The maximum atomic spin moment and gap between filled and empty levels of point defects in crystals that contain chlorine

For 6 point defects in crystals that contain chlorine, the maximum atomic spin moment and gap between filled and empty levels were calculated with PBE+D3(BJ) using CP2K, and the results are collected in the following table. Before these calculations, the structures had been relaxed with PBE.

| crystal | crystal structure | defect | max. spin moment of an atom (μB) | gap between filled and empty levels (eV) |
|---|---|---|---|---|
| Na2HCl | C2/m | Se-doped, +0.5% biaxial strain in the (10-10) plane, cell of 36 atoms | 0.88 | 0.22 |
| BaCl2 | fluorite | Cl interstitial, cell of 25 atoms | 0.49 | 0.00 |
| RbCl | R-3m | Se-doped, +1% biaxial strain in the (111) plane, cell of 32 atoms | 0.92 | 0.00 |
| BaClF | P4/nmm | H interstitial, cell of 25 atoms | 0.85 | 1.97 |
| CsClO4 | F-43m | Cs vacancy, cell of 23 atoms | 0.08 | 0.00 |
| K5Br2Cl3 | C2/m | Br vacancy, cell of 29 atoms | 0.19 | 0.05 |

The values of maximum atomic spin moment span the interval between the Cs vacancy in CsClO4, at 0.08 μB, and Se-doped RbCl, at 0.92 μB. Sorting the crystals by maximum atomic spin moment reveals no consistent pattern in their gap between filled and empty levels.